For 14 crystals of space group I-4m2, the elastic constant C13 and Debye temperature were calculated with PBEsol, using VASP 6.6.1, and are collected in the table.

| crystal | C13 (GPa) | elastic Debye temperature (K) |
|---|---|---|
| KLiHgTe2 | 12 | 130.6 |
| ZnHg2Te3 | 38 | 157.5 |
| Zn3Hg2Te5 | 39 | 179.4 |
| Cd3SeS2 | 52 | 204.4 |
| GaIn2Sb2As | 38 | 224.9 |
| Be2Cd3Se4S | 54 | 247.6 |
| Al3Sb2As | 44 | 305.9 |
| HfBN2Cl | 102 | 318.0 |
| Ga5SbAs2P2 | 50 | 342.9 |
| Si3Ge5Sn2 | 46 | 345.3 |
| Al2GaAs2N | 71 | 417.6 |
| Al3AsP2 | 62 | 469.1 |
| Ga2InB2P5 | 69 | 499.3 |
| YScIn2N4 | 132 | 546.7 |

Of the listed crystals, YScIn2N4 has the highest Debye temperature, at 546.7 K, and KLiHgTe2 the lowest, at 130.6 K. Crystals with a higher elastic constant C13 mostly have a higher Debye temperature as well. One exception is given by Cd3SeS2 and Al3Sb2As, with values of elastic constant C13 of 52 GPa and 44 GPa and values of Debye temperature of 204.4 K and 305.9 K. Here the crystal with the higher elastic constant C13, Cd3SeS2, has the lower Debye temperature.